### Effective hole masses for crystals that contain silicon

Calculations with PBE in GPAW 26.7.0 supplied the effective hole masses shown here for 14 crystals that contain silicon. Structures used here were relaxed beforehand with PBEsol. Mean atomic mass is not a calculated result but follows from the chemical formula.

```
crystal    structure  mean atomic mass (u)  hole mass (mₑ)
SnSiO4            C2                  35.1             2.1
Ti2SiSnO8       Pmmm                  30.9             1.9
SiO2        P4_12_12                  20.0             1.8
Mg2SiGeN4       P2_1                  25.7             1.6
SnSiO4          Cmmm                  35.1             1.4
Si3GeO8         Cmmm                  23.7             1.3
SiO2          rutile                  20.0             1.3
HfSiC2            Cm                  57.6             1.1
Si3GeC4           Cm                  25.6             0.7
ZnSiN2          P3m1                  30.4             0.6
Si4SnC5         P3m1                  29.1             0.6
SiSn3C4        P-43m                  54.0             0.5
TiSiC2          P3m1                  25.0             0.3
Si3Ge5Sn2         C2                  68.5             0.1
```

No clear relation between mean atomic mass and effective hole mass appears in this table. Ti2SiSnO8 and ZnSiN2 have nearly the same mean atomic mass (30.9 u and 30.4 u) but clearly different effective hole mass: 1.9 mₑ against 0.6 mₑ.